Below are 7 hydrogen interstitials with their maximum gap near the Fermi level and maximum shift of a host atom. All values are calculated, with PBEsol in VASP.

| crystal | crystal structure | defect | max. gap near the Fermi level (eV) | max. shift of a host atom (Å) |
|---|---|---|---|---|
| AlSb | wurtzite | H interstitial, +0.8% biaxial strain in the (0001) plane, cell of 37 atoms | 0.7 | 0.7 |
| Cs2LiInCl6 | Fm-3m | H interstitial, cell of 31 atoms | 2.4 | 0.5 |
| Si | diamond | H interstitial, cell of 33 atoms | 0.2 | 0.4 |
| HfTiO4 | P2_1/m | H interstitial, cell of 25 atoms | 3.3 | 0.4 |
| Al3GaInP5 | R3m | H interstitial, cell of 31 atoms | 0.6 | 0.3 |
| TiPN3 | Amm2 | H interstitial, cell of 31 atoms | 0.7 | 0.3 |
| Mg2SiGeN4 | Pc | H interstitial, cell of 33 atoms | 2.1 | 0.1 |

The maximum shift of a host atom ranges from 0.1 Å for the H interstitial in Mg2SiGeN4 to 0.7 Å for the H interstitial in AlSb. Knowing the maximum gap near the Fermi level of a crystal in this table tells little about its maximum shift of a host atom.